Crystals of space group P3m1: Debye temperature, volume per atom and Young's modulus

The table below lists the Debye temperature, volume per atom and Young's modulus of 10 crystals of space group P3m1. All values were calculated with PET-MAD-S 1.6+D3(BJ) in UPET.

| crystal | elastic Debye temperature (K) | volume per atom (Å³) | Young's modulus (GPa) |
|---|---|---|---|
| Al2CS | 662.8 | 15.2 | 163 |
| Al3As2P | 422.4 | 21.8 | 106 |
| AlGaInP3 | 387.4 | 21.8 | 105 |
| BaCd2SeC | 261.2 | 23.4 | 83 |
| Zn2TeS | 271.0 | 23.5 | 73 |
| AlInAsP | 320.2 | 23.9 | 86 |
| MgCdHgS3 | 202.3 | 24.3 | 41 |
| Mg3Se2S | 284.8 | 24.7 | 49 |
| YAgSe2 | 172.5 | 25.9 | 36 |
| Zn2Cd3HgSe6 | 191.7 | 26.4 | 47 |

The Young's modulus and the Debye temperature tend to go together in this table: a higher Young's modulus usually comes with a higher Debye temperature. BaCd2SeC and Mg3Se2S go against this trend. BaCd2SeC has the higher Young's modulus of the two (83 GPa against 49 GPa), yet its Debye temperature (261.2 K) is lower than that of Mg3Se2S (284.8 K). If we separate out the 4 crystals that contain aluminium, their mean Young's modulus comes to 115 GPa, against 55 GPa for the rest. The Young's modulus ranges from 36 GPa for YAgSe2 to 163 GPa for Al2CS.